Calculated mean nearest-neighbour distance and band gap of films that contain magnesium

Calculations with PBEsol in Quantum ESPRESSO 7.5 gave the mean nearest-neighbour distance and band gap shown here. The set covers 10 films that contain magnesium.

```
crystal	crystal structure	film	mean nearest-neighbour distance (Å)	band gap (eV)
NaMgF3(001)	Pnma	8.0 Å	2.015	5.785
MgZn2O3(11-20)	P3m1	9.7 Å	1.924	1.621
Mg2ZnCdO4(110)	P4mm	4.4 Å	2.098	1.474
Mg2Sn(111)	antifluorite	3.9 Å	2.859	0.374
MgPb(100)	Pmma	13.3 Å	3.172	0.000
MgSc5Al3(10-10)	–	13 Å, Mg at the surface	2.854	0.000
Li2MgPb(0001)	P6_3/mmc	8.6 Å	2.843	0.000
Mg3Cu5(010)	Amm2	12.0 Å	2.534	0.000
MgIn2Pd3(110)	–	14 Å, Mg at the surface	2.754	0.000
YMgTl(10-10)	P-62m	12.9 Å	2.979	0.000
```

The mean nearest-neighbour distance is largest for MgPb(100) and smallest for MgZn2O3(11-20). The two values are 3.172 Å and 1.924 Å. A larger band gap usually goes with a smaller mean nearest-neighbour distance in this table. Compare Mg2Sn(111) and Mg3Cu5(010). Mg2Sn(111) has the larger band gap, 0.374 eV against 0.000 eV. Its mean nearest-neighbour distance, 2.859 Å, is still larger than the 2.534 Å of Mg3Cu5(010).